Mean nearest-neighbour distance and density of crystals of space group F-43m

Calculations with LDA, performed in ABINIT 10.8.3, provide the mean nearest-neighbour distance and density of the 11 crystals of space group F-43m tabulated below.

\begin{tabular}{lrr}
\hline
crystal & mean nearest-neighbour distance (Å) & density (g/cm³) \\
\hline
TiSiO4 & 1.638 & 1.935 \\
TiGeO4 & 1.733 & 2.313 \\
SnSiO4 & 1.647 & 2.671 \\
CsRbAgSbCl6 & 2.793 & 3.948 \\
Li2ZnGe & 2.587 & 4.732 \\
Li2CuGe & 2.504 & 5.152 \\
Li2AgGe & 2.638 & 5.713 \\
KLiTaNbO6 & 2.121 & 5.732 \\
Na2AuSn & 2.959 & 7.528 \\
Li2AuGe & 2.628 & 8.423 \\
Li2AuSn & 2.755 & 8.503 \\
\hline
\end{tabular}

Ordering the crystals by density shows that the mean nearest-neighbour distance mostly follows. Those with a higher density usually have a larger mean nearest-neighbour distance. The trend does not hold for all pairs. The density of KLiTaNbO6 is higher than that of CsRbAgSbCl6 (5.732 g/cm³ against 3.948 g/cm³), but its mean nearest-neighbour distance is smaller (2.121 Å against 2.793 Å).

Li2AuSn and Na2AuSn also depart from the tendency. The density of Li2AuSn is higher (8.503 g/cm³ compared with 7.528 g/cm³), but its mean nearest-neighbour distance is smaller, at 2.755 Å against 2.959 Å for Na2AuSn. The crystals Li2AuSn and TiSiO4 mark the two ends of the range in density, with 8.503 g/cm³ and 1.935 g/cm³, respectively. A comparison of group means shows that the 3 crystals that contain gold average 8.151 g/cm³ in density, and the others 4.024 g/cm³.